Data brief: elastic constant C12, elastic constant C44, mean nearest-neighbour distance and transverse speed of sound of crystals of the Cu3Au type

The table lists elastic constant C12, elastic constant C44, mean nearest-neighbour distance and transverse speed of sound for 15 crystals of the Cu3Au type. All values were calculated with EAM in LAMMPS.

| crystal | C12 (GPa) | C44 (GPa) | mean nearest-neighbour distance (Å) | transverse speed of sound (km/s) |
|---|---|---|---|---|
| Al3Ag | 82 | 33.16 | 2.869 | 2.420 |
| MgAg3 | 78 | 36.44 | 2.951 | 1.629 |
| AlAu3 | 125 | 36.76 | 2.884 | 1.316 |
| Ag3Au | 101 | 52.23 | 2.876 | 1.634 |
| CuAu3 | 143 | 55.83 | 2.787 | 1.478 |
| NiAu3 | 150 | 56.78 | 2.804 | 1.497 |
| NiAg3 | 103 | 60.10 | 2.820 | 2.019 |
| CoAg3 | 108 | 67.58 | 2.806 | 2.141 |
| Fe3Au | 118 | 68.08 | 2.635 | 1.868 |
| Cu3Ag | 129 | 75.16 | 2.657 | 2.289 |
| Co3Au | 155 | 80.58 | 2.613 | 2.079 |
| CoCu3 | 110 | 86.95 | 2.544 | 2.503 |
| CoPd3 | 180 | 89.64 | 2.703 | 2.354 |
| Ni3Pd | 134 | 91.95 | 2.571 | 2.533 |
| CoPt3 | 246 | 104.14 | 2.702 | 2.053 |

MgAg3 has the largest mean nearest-neighbour distance in the table: 2.951 Å. CoCu3 has the smallest: 2.544 Å. The mean nearest-neighbour distance and the elastic constant C44 tend to move in opposite directions. Crystals with a larger mean nearest-neighbour distance mostly have a lower elastic constant C44. The trend fails for CoPd3 and Fe3Au. By mean nearest-neighbour distance, CoPd3 is ahead: 2.703 Å against 2.635 Å. By elastic constant C44, the result is higher for CoPd3: 89.64 GPa against 68.08 GPa.